### Crystals of space group P4/mmm that contain silicon and their calculated shear modulus and Debye temperature

Calculations with r2SCAN in the unnamed code yielded the shear modulus and Debye temperature of 10 crystals of space group P4/mmm that contain silicon, which are listed below. The mean atomic mass was obtained from the formula and not from the calculations.

| crystal | shear modulus (GPa) | elastic Debye temperature (K) | mean atomic mass (u) |
|---|---|---|---|
| VWSi4 | 183 | 693.2 | 57.85 |
| NbWSi4 | 175 | 648.9 | 64.85 |
| WMoSi2Ge2 | 177 | 587.7 | 80.20 |
| ZnFe2Co4Si | 110 | 543.5 | 55.11 |
| TaWSi2Ge2 | 161 | 520.1 | 94.37 |
| ZnCo2Si | 90 | 501.3 | 52.83 |
| CdCo2Si | 90 | 461.0 | 64.59 |
| Ta2SiC | 127 | 447.3 | 100.50 |
| W2SiC | 89 | 371.3 | 101.94 |
| NiSiGe | 43 | 363.4 | 53.14 |

For most of the crystals, a higher shear modulus goes together with a higher Debye temperature. One departure from the trend involves Ta2SiC and ZnCo2Si: Ta2SiC has the higher shear modulus of the two (127 GPa versus 90 GPa) but the lower Debye temperature (447.3 K versus 501.3 K).

Those 5 crystals that contain tungsten show a mean Debye temperature of 564.2 K, whereas the others show 463.3 K. Among the crystals considered, VWSi4 has the highest Debye temperature (693.2 K) and NiSiGe the lowest (363.4 K).